I ran PBE calculations in the unnamed code for 9 crystals that contain oxygen. The table gives their minimum optical phonon frequency and density.

| crystal | structure | min. optical phonon at Γ (cm⁻¹) | density (g/cm³) |
|---|---|---|---|
| NaBe2BO3F2 | R32 | -62 | 2.3 |
| YScAl2O6 | P2_1/c | -118 | 4.1 |
| Mg4As2O9 | P-3c1 | 88 | 4.3 |
| Ce2SiSnO8 | I-4m2 | 82 | 5.4 |
| K2TaAsO6 | Fm-3m | 173 | 6.1 |
| GaInO3 | Cm | 45 | 6.1 |
| CaHfO3 | cubic perovskite | -160 | 6.4 |
| Zr2TiPb3O9 | Amm2 | -109 | 7.7 |
| HfNbO4 | R-3m | 94 | 8.6 |

The density ranges from 2.3 g/cm³ for NaBe2BO3F2 to 8.6 g/cm³ for HfNbO4. Minimum optical phonon frequency and density don't seem to be related here in any clear way. Volumes from PBE tend to be a little larger than measured ones. The densities are therefore a little too low. A phonon frequency below zero in the table is really an imaginary frequency. That means the structure would not stay in this form.